Band gap and mean nearest-neighbour distance of crystals that contain oxygen

What follows are calculated band gap and mean nearest-neighbour distance for 11 crystals that contain oxygen. I did the calculations in SIESTA at the PBEsol level.

| crystal | structure | band gap (eV) | mean nearest-neighbour distance (Å) |
|---|---|---|---|
| Ba2ZrTiO6 | P4mm | 2.31 | 2.14 |
| MnZnO2 | I4_1/amd | 0.00 | 2.13 |
| LaTaO4 | Cmmm | 2.23 | 2.05 |
| LaAlO3 | Imma | 3.72 | 2.02 |
| RhSbO4 | I4_1md | 0.00 | 2.01 |
| CuHgO2 | P3m1 | 0.00 | 1.98 |
| YAlO3 | R-3c | 5.04 | 1.96 |
| NaO | P-62m | 1.73 | 1.95 |
| BaMoO4 | I4_1/a | 3.93 | 1.94 |
| NiO | P4_2/mmc | 0.00 | 1.87 |
| LuBO3 | R-3c | 5.01 | 1.56 |

YAlO3 and NaO have nearly the same mean nearest-neighbour distance (1.96 Å and 1.95 Å), but their band gaps differ clearly: 5.04 eV and 1.73 eV. I looked for a trend between mean nearest-neighbour distance and band gap, but the values look scattered.